Computed distance to the site's neighbours and gap between filled and empty levels for point defects in crystals that contain lanthanum

Using the unnamed code, the distance to the site's neighbours and gap between filled and empty levels of 8 point defects in crystals that contain lanthanum were calculated with PBEsol. The results are tabulated below.

| crystal | crystal structure | defect | mean distance to neighbours (Å) | gap between filled and empty levels (eV) |
|---|---|---|---|---|
| LaAsO4 | I4_1/a | Sb-doped, cell of 60 atoms | 1.8861 | 3.57 |
| LaTaO4 | Cmc2_1 | Nb-doped, cell of 24 atoms | 1.9859 | 3.24 |
| LaAlO3 | R-3c | 25% P | 2.0999 | 2.34 |
| LaGaO3 | Imma | Ti-doped, cell of 30 atoms | 2.0803 | 0.21 |
| LaScO3 | Pnma | 12.5% Ti | 2.0370 | 0.16 |
| Ba2LaNbO6 | C2/m | 16.7% Sn | 2.0787 | 0.00 |
| LaN3O6 | R3m | Ba-doped, cell of 50 atoms | 2.7901 | 0.00 |
| LaGaSe2O | Pca2_1 | Zn-doped, cell of 40 atoms | 2.4361 | 0.00 |

A similar distance to the site's neighbours, 2.0999 Å for LaAlO3 with 25% P and 2.0803 Å for Ti-doped LaGaO3, is accompanied by a clearly different gap between filled and empty levels: 2.34 eV and 0.21 eV respectively. In general, the gap between filled and empty levels is smaller where the distance to the site's neighbours is larger. An exception is seen for LaAlO3 with 25% P and LaScO3 with 12.5% Ti: LaAlO3 with 25% P has the larger distance to the site's neighbours of the two (2.0999 Å against 2.0370 Å), yet its gap between filled and empty levels is larger (2.34 eV against 0.16 eV).